This table lists the surface energy and maximum atomic spin moment of 6 films with (110) faces, calculated with PBE in VASP 6.6.1.

```
crystal       crystal structure    film  surface energy (J/m²)  max. spin moment of an atom (μB)
MnCrTe2(110)             P4/mmm  11.5 Å                    0.3                              4.21
Fe4Ni(110)                 I4/m   9.0 Å                    2.6                              2.94
FeCo4(110)               I4/mmm   3.5 Å                    2.4                              2.88
Co(110)                     fcc  16.2 Å                    2.4                              1.84
MnGa(110)                P4/mmm  15.3 Å                    1.4                              3.26
Fe2NiNO(110)               I4mm   5.9 Å                    0.8                              3.37
```

Crystals with a larger maximum atomic spin moment tend to have a lower surface energy. Fe4Ni(110) and Co(110) go against the trend. With 2.94 μB against 1.84 μB, Fe4Ni(110) has the larger maximum atomic spin moment, yet its surface energy of 2.6 J/m² is higher than the 2.4 J/m² of Co(110). The surface energy ranges from 0.3 J/m² for MnCrTe2(110) up to 2.6 J/m² for Fe4Ni(110).